**Point defects in crystals that contain indium: maximum shift of a host atom, defect formation energy and outward shift of the neighbours**

For 9 point defects in crystals that contain indium, the maximum shift of a host atom, defect formation energy and outward shift of the neighbours were calculated with MACE-MPA-0 in MACE 0.3.16. The results are listed in the table below.

```
crystal,crystal structure,defect,max. shift of a host atom (Å),defect formation energy (eV),mean outward shift of neighbours (Å)
In2CdO4,spinel,"In-on-Cd antisite, cell of 28 atoms",0.1,-0.466,-0.1
Ga2In2Sb3As,Cm,"In-on-Ga antisite (next to 1 As and 3 Sb), cell of 32 atoms",0.1,0.120,0.1
ScInN2,R-3m,"In vacancy, cell of 27 atoms",0.1,0.910,0.1
GaIn3Sb2As2,Pm,"In vacancy (site 1 of 3), cell of 31 atoms",0.7,1.214,-0.4
InAlSb2,P-4m2,"Al vacancy, cell of 31 atoms",0.2,1.295,-0.2
LaInPt4,F-43m,"Pt vacancy, cell of 23 atoms",0.2,1.710,0.0
GaInAs2,P-4m2,"Ga vacancy, cell of 31 atoms",0.2,1.972,-0.2
AlIn5N6,P3m1,"N vacancy (site 1 of 6), cell of 35 atoms",0.5,2.814,0.1
InCuO2,R-3m,"In vacancy, cell of 27 atoms",0.3,4.358,0.3
```

The defect formation energy ranges from -0.466 eV for the In-on-Cd antisite in In2CdO4 to 4.358 eV for the In vacancy in InCuO2. With some exceptions, the crystals with higher defect formation energies are also those with larger maximum shifts of a host atom. The tendency does not hold for the Ga vacancy in GaInAs2 and the In vacancy in GaIn3Sb2As2. The defect formation energy of the Ga vacancy in GaInAs2, 1.972 eV, is higher than that of the In vacancy in GaIn3Sb2As2, 1.214 eV, but its maximum shift of a host atom, 0.2 Å, is smaller than the 0.7 Å of the In vacancy in GaIn3Sb2As2.

The defects are neutral, and their energies refer to atoms exchanged with the pure elements.